**Computed maximum atomic spin moment and band gap on the k-point mesh across crystals that contain oxygen**

So far, 14 crystals that contain oxygen have been calculated with r2SCAN in VASP 6.6.1, and their maximum atomic spin moment and band gap on the k-point mesh are listed in the table. As input, the calculations used structures previously relaxed with PBE+U. Gaps under 0.1 eV are given as zero. Unlike the other columns, the mean atomic mass comes from the formula and not from the calculations.

| crystal | max. spin moment of an atom (μB) | mean atomic mass (u) | gap on the k-point mesh (eV) |
|---|---|---|---|
| Ca2V2PbO8 (R3m) | 0.00 | 40 | 3.4 |
| K2MnSi3O9 (R3) | 2.93 | 24 | 2.3 |
| Zn2Ni2OF6 (Fd-3m) | 1.74 | 34 | 2.2 |
| BaMn2Ge2O7 (Cmcm) | 4.48 | 42 | 2.0 |
| Zn2FeO3F (R-3c) | 3.96 | 36 | 1.3 |
| SrMn2Bi2O8 (R-3) | 2.75 | 57 | 1.2 |
| VAs3O9 (Cc) | 1.81 | 32 | 1.2 |
| MnZnPO5 (C2/c) | 3.78 | 29 | 0.5 |
| MgFe3Ge2O8 (C2/m) | 3.62 | 33 | 0.2 |
| Cr3Co2NiO8 (R-3m) | 2.80 | 33 | 0.0 |
| Ca4ScV2O9 (Fmm2) | 1.41 | 28 | 0.0 |
| NaLuNi6O8 (P1) | 0.99 | 42 | 0.0 |
| Mn2Cu3PdO6 (C2) | 3.75 | 42 | 0.0 |
| MnAgSi2O6 (C2/c) | 3.82 | 31 | 0.0 |

Across these crystals, band gap on the k-point mesh does not follow mean atomic mass in any obvious way.